**Crystals that contain bismuth: transverse speed of sound, elastic constant C33, elastic constant C13 and minimum optical phonon frequency**

We calculated transverse speed of sound, elastic constant C33, elastic constant C13 and minimum optical phonon frequency for 8 crystals that contain bismuth. All values come from PET-OMat-S+D3(BJ) calculations carried out in UPET 0.3.1.

<table>
<tr><th>crystal</th><th>structure</th><th>transverse speed of sound (km/s)</th><th>C33 (GPa)</th><th>C13 (GPa)</th><th>min. optical phonon at Γ (cm⁻¹)</th></tr>
<tr><td>NaLi5Bi2</td><td>P3m1</td><td>2.1</td><td>62.2</td><td>5.1</td><td>37.4</td></tr>
<tr><td>LaFe2BiO6</td><td>R3</td><td>3.0</td><td>189.2</td><td>71.5</td><td>91.3</td></tr>
<tr><td>GaInBiAs</td><td>R3m</td><td>1.9</td><td>91.6</td><td>22.4</td><td>30.8</td></tr>
<tr><td>ZrTiCo2Bi2</td><td>P-4m2</td><td>2.6</td><td>261.7</td><td>67.1</td><td>73.6</td></tr>
<tr><td>Al5BiSb4</td><td>R3m</td><td>2.4</td><td>99.9</td><td>27.8</td><td>30.8</td></tr>
<tr><td>Bi3Sb5</td><td>R3m</td><td>1.6</td><td>50.2</td><td>26.4</td><td>29.7</td></tr>
<tr><td>NaBeBi</td><td>P6_3/mmc</td><td>2.3</td><td>57.4</td><td>−9.8</td><td>39.5</td></tr>
<tr><td>AlInBi2</td><td>P-4m2</td><td>1.6</td><td>50.3</td><td>31.0</td><td>22.9</td></tr>
</table>

In most pairs of crystals, the one with the higher minimum optical phonon frequency also has the higher transverse speed of sound. The comparison of NaLi5Bi2 with Al5BiSb4 runs against the tendency: the minimum optical phonon frequency of NaLi5Bi2 is higher (37.4 cm⁻¹ against 30.8 cm⁻¹), whereas its transverse speed of sound is lower (2.1 km/s against 2.4 km/s).